# Point defects in crystals that contain nitrogen: gap between filled and empty levels and maximum atomic spin moment

For 15 point defects in crystals that contain nitrogen we give the gap between filled and empty levels and maximum atomic spin moment. All values were computed with RPBE using SIESTA. The crystal structures had previously been relaxed with PBE.

| crystal | crystal structure | defect | gap between filled and empty levels (eV) | max. spin moment of an atom (μB) |
|---|---|---|---|---|
| SrMg2N2 | P-3m1 | C-doped, cell of 30 atoms | 0.000 | 0.59 |
| GaAlN2 | P3m1 | Cd-doped, cell of 36 atoms | 0.000 | 0.20 |
| Si2GeN4 | Pm | Ge vacancy (site 2 of 2), cell of 27 atoms | 0.000 | 0.86 |
| ScAlN2 | R-3m | Sc vacancy, cell of 27 atoms | 0.000 | 0.13 |
| Si3N4 | P31c | S-doped, cell of 28 atoms | 0.000 | 0.17 |
| Si5GeN8 | I-4 | Si vacancy (site 2 of 2), cell of 27 atoms | 0.000 | 0.55 |
| Ga4InN5 | R3m | Ga vacancy (site 4 of 4), cell of 29 atoms | 0.090 | 0.62 |
| Al2InN3 | Cmc2_1 | In vacancy, cell of 47 atoms | 0.126 | 0.66 |
| InAlN2 | Pmn2_1 | In vacancy, cell of 31 atoms | 0.160 | 0.66 |
| Ge3N4 | I-43d | Ge vacancy, cell of 27 atoms | 0.172 | 0.71 |
| TiPN3 | Amm2 | C-doped, cell of 30 atoms | 0.187 | 0.52 |
| Ga3InN4 | Pm | Ga vacancy (site 3 of 3), cell of 31 atoms | 0.226 | 0.57 |
| AlBN2 | Cm | N vacancy (site 3 of 4), −0.5% biaxial strain in the (001) plane, cell of 31 atoms | 0.313 | 0.23 |
| BaSiN2 | Cmce | C-doped, cell of 32 atoms | 0.334 | 0.48 |
| AlN | wurtzite | H interstitial, cell of 37 atoms | 0.920 | 0.48 |

No consistent trend connects the maximum atomic spin moment with the gap between filled and empty levels in the table.